## Point defects in crystals that contain nickel: defect formation energy and density of states near the Fermi level

We ran PBEsol calculations in CP2K 2026.2 for 12 point defects in crystals that contain nickel. The table shows the resulting defect formation energy and density of states near the Fermi level.

```
crystal      crystal structure                                                               defect  defect formation energy (eV)  DOS within 0.4 eV of the Fermi level (states/eV per atom)
In2Ni             antifluorite                                         In vacancy, cell of 23 atoms                         1.856                                                      0.474
NiTe                 NiAs type                                         Ni vacancy, cell of 31 atoms                        −0.040                                                      0.603
Al2NiRu                 P4/mmm  Ru vacancy, −3% biaxial strain in the (001) plane, cell of 31 atoms                         1.670                                                      0.463
CoNiB2                    Amm2                                     C interstitial, cell of 25 atoms                         4.407                                                      0.433
NiPtTe2                    R3m                   Ni-on-Te antisite (next to 3 Ni), cell of 28 atoms                         2.588                                                      0.573
Ni3Pd2PtSi3               Amm2                           Ni vacancy (site 1 of 2), cell of 35 atoms                         1.301                                                      0.254
Co3NiSi3Ge                  R3                                         Ge vacancy, cell of 31 atoms                         0.834                                                      0.393
CaNi2P2                 I4/mmm                                         Ca vacancy, cell of 24 atoms                         3.413                                                      0.544
NiRhAs                  P4/nmm                                  As-on-Ni antisite, cell of 24 atoms                         3.824                                                      0.389
Ni3RuSi8                 Pm-3m                                         Si vacancy, cell of 23 atoms                         2.092                                                      0.347
TaNi5                    F-43m                                  Ni-on-Ta antisite, cell of 24 atoms                         1.899                                                      1.260
Co2NiSi6                 P-3m1                                     O interstitial, cell of 37 atoms                        −0.427                                                      0.245
```

In this set, the defect formation energy does not follow the density of states near the Fermi level in any clear way. The Ni-on-Ta antisite in TaNi5 has the highest density of states near the Fermi level, at 1.260 states/eV per atom. The O interstitial in Co2NiSi6 has the lowest density of states near the Fermi level, at 0.245 states/eV per atom.

For the 4 crystals that contain silicon, the density of states near the Fermi level averages 0.310 states/eV per atom. The remaining crystals average 0.592 states/eV per atom. The Ge vacancy in Co3NiSi3Ge and the As-on-Ni antisite in NiRhAs have nearly the same density of states near the Fermi level (0.393 states/eV per atom and 0.389 states/eV per atom). Their defect formation energy differs clearly: 0.834 eV against 3.824 eV. We treat the defects as neutral. Atoms are exchanged with the pure elements.